**Table of densities of states near the Fermi level for crystals that contain tin**

For 13 crystals that contain tin, the densities of states near the Fermi level were calculated with revTPSS using VASP. The values are given below. Prior to these calculations, the geometries were relaxed using another method, r2SCAN. No calculation is needed for the mean atomic mass, which is fixed by the formula of each crystal.

```
crystal,structure,DOS within 0.2 eV of the Fermi level (states/eV per atom),mean atomic mass (u)
Si5GeSn2,P3m1,0.07,56.3
Zn2SiSnBi4,I-4,0.08,139.2
CdSn3S4,Pm-3m,0.15,74.6
CuAgSn,I4/mmm,0.32,96.7
CaCu2Sn2,Cmcm,0.34,80.9
SnBiSbSe4,R3m,0.39,109.3
Zr2SnC,P6_3/mmc,0.40,78.3
AuSn4,Ccce,0.45,134.4
ZnCuSn2O6,R3,0.45,46.2
AuSn8Sb,C222,0.49,126.8
ZrSnTe4,Cmmm,0.50,120.1
SiSn,rock salt,0.53,73.4
RuSn2,I4/mcm,0.64,112.8
```

In this set of crystals, mean atomic mass and density of states near the Fermi level do not appear to be related in any clear way. Averaged over the 3 crystals that contain silicon, the density of states near the Fermi level comes to 0.23 states/eV per atom, while the other crystals give a mean of 0.41 states/eV per atom. CdSn3S4 and SiSn have almost the same mean atomic mass (74.6 u and 73.4 u), but clearly differ in density of states near the Fermi level (0.15 states/eV per atom and 0.53 states/eV per atom). The highest density of states near the Fermi level in the table is found for RuSn2 (0.64 states/eV per atom), and the lowest density of states near the Fermi level for Si5GeSn2 (0.07 states/eV per atom).